## Surface energy and minimum direct gap of films with (11-20) faces

Calculated surface energy and minimum direct gap of 8 films with (11-20) faces are given below. Method: PBEsol. Program: VASP.

```
crystal           crystal structure   film  surface energy (J/m²)  minimum direct gap (eV)
Al2O3(11-20)                   R-3c  9.6 Å                   2.16                     3.28
Zn5Se2S3(11-20)                 R3m  7.7 Å                   0.42                     2.37
AlSb(11-20)                wurtzite  8.7 Å                   0.57                     1.22
Ga4CdSb4S(11-20)                R3m  8.6 Å                   0.50                     1.08
TiSiC2(11-20)                   R3m  9.5 Å                   2.08                     0.96
AlInSe3(11-20)                  R3c  6.6 Å                   0.40                     0.74
VGaC2(11-20)                    R3m  6.5 Å                   1.98                     0.67
Al2CO(11-20)                    R3m  6.5 Å                   1.47                     0.31
```

Sorting by surface energy gives no clear pattern in minimum direct gap. Surface energy ranges from 0.40 J/m² for AlInSe3(11-20) to 2.16 J/m² for Al2O3(11-20).